## The work function and density of states near the Fermi level of films with (110) faces

Below, 17 films with (110) faces are compared by their work function and density of states near the Fermi level, each calculated with HSE06 as implemented in the unnamed plane-wave code. The geometries were taken from an earlier relaxation carried out with r2SCAN.

```
crystal        crystal structure    film  work function (eV)  DOS within 0.2 eV of the Fermi level (states/eV per atom)
Ti2TaBi(110)              P4/mmm  12.3 Å               4.222                                                      0.513
V2In(110)                 I4/mmm   8.9 Å               4.557                                                      0.612
Sc6As2S(110)                C2/m   3.5 Å               2.915                                                      0.794
TiNb2Mo3(110)             P4/mmm   9.0 Å               4.581                                                      0.757
Y4HfN5(110)                 I4/m  16.0 Å               1.891                                                      0.213
Ti4Al5Ag(110)             P4/mmm   6.0 Å               4.176                                                      0.777
Sc5As4Se(110)               I4/m   6.0 Å               3.674                                                      0.333
Ti2N(110)                 rutile   3.5 Å               3.723                                                      0.635
FeSi(110)              CsCl type  17.4 Å               4.981                                                      0.172
Ta5CoMo4(110)             P4/mmm   6.8 Å               4.808                                                      0.658
Zr4AgAu(110)              P4/mmm   9.2 Å               3.820                                                      1.045
Nb8Au(110)                I4/mmm  20.5 Å               4.484                                                      0.810
TaMoN(110)                P4/nmm   8.7 Å               3.722                                                      0.332
Ta8Au(110)                I4/mmm  20.4 Å               4.852                                                      0.736
MoAs2(110)                  C2/m   9.1 Å               4.733                                                      0.375
Y4TaN5(110)                   I4  21.1 Å               2.612                                                      0.278
MnRhSb(110)         half-Heusler  10.6 Å               4.391                                                      0.431
```

We find no consistent pattern linking the work function to the density of states near the Fermi level in this table.